The table below lists 10 crystals of space group P6_3mc with their band gap, lattice parameter a and formation energy. All values were calculated with WC in GPAW 26.7.0.

```
crystal  band gap (eV)   a (Å)  formation energy (eV/atom)
HgPbTe2          0.356  4.5883                      -0.104
SiC              2.142  3.0822                      -0.259
LiBeSb           0.825  4.1490                      -0.286
KHgSb            0.000  4.8211                      -0.294
KSnSb            0.293  4.3653                      -0.331
CdHgS2           0.156  4.1480                      -0.416
ZnHgS2           0.362  3.9491                      -0.476
BeHgS2           0.751  3.7217                      -0.519
LiMgSb           0.974  4.6548                      -0.519
MgHgS2           0.741  4.0970                      -0.813
```

HgPbTe2 has the highest formation energy of all entries (-0.104 eV/atom), while MgHgS2 has the lowest (-0.813 eV/atom). The formation energy does not follow the lattice parameter a in any clear way in this set.

Among the entries, 4 crystals contain sulfur. Their formation energy averages -0.556 eV/atom, and that of the other crystals -0.299 eV/atom. The lattice parameter a is almost equal for CdHgS2 (4.1480 Å) and MgHgS2 (4.0970 Å). Their formation energy differs clearly, with -0.416 eV/atom against -0.813 eV/atom.